# Band gap, density and mean nearest-neighbour distance across crystals that contain oxygen

Here are 10 crystals that contain oxygen with their band gap, density and mean nearest-neighbour distance. The values come from PBEsol calculations run in the unnamed plane-wave code.

```
crystal   structure  band gap (eV)  density (g/cm³)  mean nearest-neighbour distance (Å)
InAuO         P-42m            0.0             9.23                                 2.09
MgRh2O4      spinel            1.1             6.30                                 2.02
TaSbO5         P2/m            0.8             6.65                                 1.93
CaO2       I4_1/amd            0.0             2.43                                 2.01
BaAl2O4      P6_322            4.0             4.10                                 1.91
NiO        P4_2/mmc            0.0             6.48                                 1.86
LuYIn2O6       Imm2            2.0             7.44                                 2.12
SiO2         P6_222            5.5             2.41                                 1.62
AlGaO3           Cm            3.1             4.81                                 1.83
ZnCd2O3       P-3m1            0.0             7.94                                 2.25
```

The mean nearest-neighbour distance runs from 1.62 Å for SiO2 up to 2.25 Å for ZnCd2O3. As a rule, though with exceptions, the density is higher where the mean nearest-neighbour distance is larger. CaO2 and NiO go against this. CaO2 has the larger mean nearest-neighbour distance of the two (2.01 Å against 1.86 Å), yet its density is lower: 2.43 g/cm³ against 6.48 g/cm³. A further exception: MgRh2O4 has a larger mean nearest-neighbour distance than TaSbO5 (2.02 Å and 1.93 Å), and still its density of 6.30 g/cm³ is lower than the 6.65 g/cm³ of TaSbO5. The mean nearest-neighbour distance hardly differs between MgRh2O4 (2.02 Å) and CaO2 (2.01 Å), yet the density does: 6.30 g/cm³ against 2.43 g/cm³.